Crystals of two elements: calculated volume per atom, formation energy and density

The following table summarizes calculated volume per atom, formation energy and density for 15 crystals of two elements. The calculations employed PBEsol as implemented in Quantum ESPRESSO 7.5. The mean atomic mass is fixed by the chemical formula and therefore does not depend on the calculations.

| crystal | structure | volume per atom (Å³) | mean atomic mass (u) | formation energy (eV/atom) | density (g/cm³) |
|---|---|---|---|---|---|
| MgO2 | R-3m | 10.04 | 18.77 | -1.6914 | 3.10 |
| SnS | zinc blende | 32.92 | 75.38 | -0.1331 | 3.80 |
| NaSn2 | Fd-3m | 29.11 | 86.80 | 0.0246 | 4.95 |
| Y2O3 | Ia-3 | 14.66 | 45.16 | -3.6788 | 5.12 |
| In2Se3 | Imm2 | 28.50 | 93.31 | -0.4765 | 5.44 |
| ZrO2 | Pbcn | 12.23 | 41.07 | -3.4775 | 5.58 |
| SrGa4 | I4/mmm | 20.53 | 73.30 | -0.4453 | 5.93 |
| RuO2 | I4_1/amd | 11.84 | 44.36 | -0.9154 | 6.22 |
| YIn3 | Cu3Au type | 23.77 | 108.34 | -0.4935 | 7.57 |
| PbSe | rock salt | 28.34 | 143.09 | -0.5411 | 8.38 |
| MoGe2 | Pnma | 15.48 | 80.40 | -0.2476 | 8.62 |
| In2Pd | antifluorite | 21.31 | 112.02 | -0.4167 | 8.73 |
| NiMo2 | P-3m1 | 13.86 | 83.53 | 0.2579 | 10.01 |
| V2W3 | C2/m | 14.62 | 130.68 | -0.0710 | 14.85 |
| WMo | P2_1/m | 15.49 | 139.90 | -0.0070 | 15.00 |

Crystals with a higher density tend to have a higher mean atomic mass. This tendency is not without exceptions. Although RuO2 has the higher density (6.22 g/cm³ against 4.95 g/cm³ for NaSn2), its mean atomic mass of 44.36 u is lower than that of NaSn2, 86.80 u. The atoms of NaSn2 are heavier on average than those of RuO2, yet NaSn2 is less dense. The explanation lies in the space they occupy, since the volume per atom of 29.11 Å³ for NaSn2 exceeds the 11.84 Å³ of RuO2. Likewise, ZrO2 does not follow the trend when compared with SnS: its density is higher (5.58 g/cm³ against 3.80 g/cm³), whereas its mean atomic mass, at 41.07 u, is lower than the 75.38 u of SnS. Although the atoms of SnS are heavier, it is the less dense of the two because they occupy more space, with a volume per atom of 32.92 Å³ compared with 12.23 Å³ for ZrO2. The density ranges from 3.10 g/cm³ for MgO2 to 15.00 g/cm³ for WMo.